Entries: 11 crystals that contain hafnium. For each, volume per atom and elastic constant C12 as calculated with MACE-MPA-0 (MACE 0.3.16).

| crystal | structure | volume per atom (Å³) | C12 (GPa) |
|---|---|---|---|
| Hf2Nb3C5 | R-3m | 11.8 | 169.42 |
| HfTiN2 | P4/mmm | 10.8 | 208.30 |
| HfMo5N6 | P-31m | 10.3 | 253.70 |
| BaHfAl4 | F-43m | 20.7 | 51.44 |
| ZrHf2NbO8 | P-42m | 11.3 | 159.45 |
| ZrHf2VN4 | P3m1 | 11.1 | 141.70 |
| HfGeO4 | P-4m2 | 10.8 | 268.91 |
| Sr3Hf2NbO9 | P4/mmm | 14.0 | 75.84 |
| SrHfRu2Si2 | P4mm | 20.2 | 71.32 |
| HfWN2 | P-6 | 11.5 | 265.50 |
| Sr2HfSiO6 | Fm-3m | 11.8 | 116.39 |

Where the elastic constant C12 is higher, the volume per atom is mostly smaller. Hf2Nb3C5 and ZrHf2VN4 go against the trend. Elastic constant C12: 169.42 GPa and 141.70 GPa. Volume per atom: 11.8 Å³ and 11.1 Å³, so the volume per atom of Hf2Nb3C5 is larger. One more deviation concerns HfWN2 and HfTiN2. Of the two, HfWN2 has the higher elastic constant C12, 265.50 GPa to 208.30 GPa. Its volume per atom (11.5 Å³) is nevertheless larger than that of HfTiN2 (10.8 Å³). Mean elastic constant C12: 87.85 GPa for the 3 crystals that contain strontium, 189.80 GPa for the others.